For 18 crystals that contain carbon, the density and volume per atom given below were obtained from LDA calculations performed in CP2K 2026.2. Mean atomic masses were determined from the formulas and are not computed results.

```
crystal    structure  density (g/cm³)  volume per atom (Å³)  mean atomic mass (u)
GeC3           P-4m2            5.463                 8.258                  27.2
TiC          WC type            4.863                10.223                  29.9
Si3C2           Imm2            3.080                11.677                  21.7
Zr2CN           Pmmn            7.218                11.990                  52.1
Mo2C            Pbcn            9.370                12.045                  68.0
ZnSiB2C       Pmn2_1            3.500                12.059                  25.4
SnGeSiC       Pmn2_1            5.480                17.532                  57.9
Si4GeSnC2        I-4            4.436                15.332                  41.0
Si3C5             Cm            2.688                11.144                  18.0
Ge4Sn3C3          Cm            6.361                17.822                  68.3
Si2C          I4/mmm            2.422                15.579                  22.7
CO2               C2            2.716                 8.968                  14.7
Si7SnC8           Pm            4.001                10.671                  25.7
Si5Ge2C3          Cm            3.994                13.375                  32.2
Si2GeC2          R3m            4.207                12.065                  30.6
Si4PbC5          I-4            5.647                11.162                  38.0
Si3GeSnC3       P3m1            4.760                13.590                  39.0
SiGe2C          P3m1            4.888                15.742                  46.3
```

For the majority of entries, a higher density is accompanied by a higher mean atomic mass. GeC3 and Si4GeSnC2 depart from this tendency. GeC3 has the higher density (5.463 g/cm³ against 4.436 g/cm³), yet its mean atomic mass (27.2 u) is lower than that of Si4GeSnC2 (41.0 u). Density equals the mean atomic mass divided by the volume per atom. For Si4GeSnC2 the heavier atoms are more than offset by the larger volume per atom, 15.332 Å³ against 8.258 Å³ for GeC3, so Si4GeSnC2 is the less dense of the two.